This table holds calculated surface energy and density of states near the Fermi level for 13 films with (0001) faces. I ran the calculations in SIESTA at the PBEsol level.

| crystal | crystal structure | film | surface energy (J/m²) | DOS within 0.2 eV of the Fermi level (states/eV per atom) |
|---|---|---|---|---|
| Ti3Ag(0001) | P6_3/mmc | 7.2 Å | 2.04 | 1.85 |
| Li2AgP(0001) | P6_3/mmc | 11.5 Å | 0.56 | 0.08 |
| Cd(0001) | hcp | 16.9 Å | 0.53 | 0.25 |
| LiAg2(0001) | P-3m1 | 13.7 Å | 0.96 | 0.28 |
| In3Ni2(0001) | P-3m1 | 5.3 Å | 1.25 | 0.60 |
| Mg(0001) | R-3m | 20.8 Å | 0.69 | 0.41 |
| Ni3Sn(0001) | P6_3/mmc | 4.2 Å | 1.86 | 1.41 |
| Mo2As2O(0001) | R-3m | 18.9 Å | 0.77 | 0.82 |
| Au(0001) | P6_3/mmc | 4.8 Å | 1.27 | 0.29 |
| Fe3Sn(0001) | P6_3/mmc | 8.5 Å | 1.81 | 0.81 |
| Sb(0001) | R-3m | 14.7 Å | 0.33 | 0.12 |
| Ni(0001) | hcp | 10.0 Å | 2.65 | 1.97 |
| AlCo2Si2(0001) | P-3m1 | 13.9 Å | 1.95 | 0.27 |

I find that a higher density of states near the Fermi level usually goes with a higher surface energy here. The tendency does not hold for Mo2As2O(0001) and AlCo2Si2(0001). The density of states near the Fermi level of Mo2As2O(0001) is higher (0.82 states/eV per atom against 0.27 states/eV per atom), but its surface energy (0.77 J/m²) is lower than that of AlCo2Si2(0001) (1.95 J/m²).